# Calculated maximum shift of a host atom, gap between filled and empty levels and outward shift of the neighbours of point defects in crystals that contain oxygen

The table below lists the maximum shift of a host atom, gap between filled and empty levels and outward shift of the neighbours of 11 point defects in crystals that contain oxygen, as calculated with PBEsol in Quantum ESPRESSO 7.5.

```
crystal	crystal structure	defect	max. shift of a host atom (Å)	gap between filled and empty levels (eV)	mean outward shift of neighbours (Å)
ZrHf3O8	P-4m2	Zr-on-Hf antisite (site 2 of 2), cell of 48 atoms	0.012	4.3	0.006
HfSO	P2_13	O vacancy, cell of 23 atoms	0.074	1.1	0.011
WMoO6	P2_1	Mo-on-W antisite (site 2 of 2), cell of 32 atoms	0.075	1.6	-0.007
LiO	P-62m	Li vacancy (site 1 of 2), cell of 35 atoms	0.162	0.0	0.063
MgZn5O6	R3	O vacancy (site 4 of 4), cell of 23 atoms	0.200	1.5	-0.141
Sc2AlGaO6	R3	Sc vacancy (site 1 of 2), cell of 39 atoms	0.211	0.0	0.176
BaTiO3	Amm2	Ti vacancy, −2.4% biaxial strain in the (001) plane, cell of 29 atoms	0.276	0.0	0.162
ZrSiO4	Imm2	O vacancy (site 2 of 4), cell of 35 atoms	0.343	4.4	-0.339
MnSnO4	P2/m	Mn vacancy, cell of 23 atoms	0.417	0.0	0.227
ZnPbO2	P4/nmm	Pb-on-Zn antisite, cell of 32 atoms	0.498	1.1	0.173
LaAs3O9	C222_1	O vacancy (site 1 of 5), cell of 25 atoms	0.585	2.2	-0.271
```

The largest maximum shift of a host atom in the table is found for the O vacancy in LaAs3O9, at 0.585 Å, and the smallest maximum shift of a host atom for the Zr-on-Hf antisite in ZrHf3O8, at 0.012 Å. No clear relation between the outward shift of the neighbours and the maximum shift of a host atom can be seen in this table. With outward shift of the neighbours values of 0.176 Å and 0.173 Å, the Sc vacancy in Sc2AlGaO6 and the Pb-on-Zn antisite in ZnPbO2 are nearly matched, but the maximum shift of a host atom of the Sc vacancy in Sc2AlGaO6 (0.211 Å) differs clearly from that of the Pb-on-Zn antisite in ZnPbO2 (0.498 Å).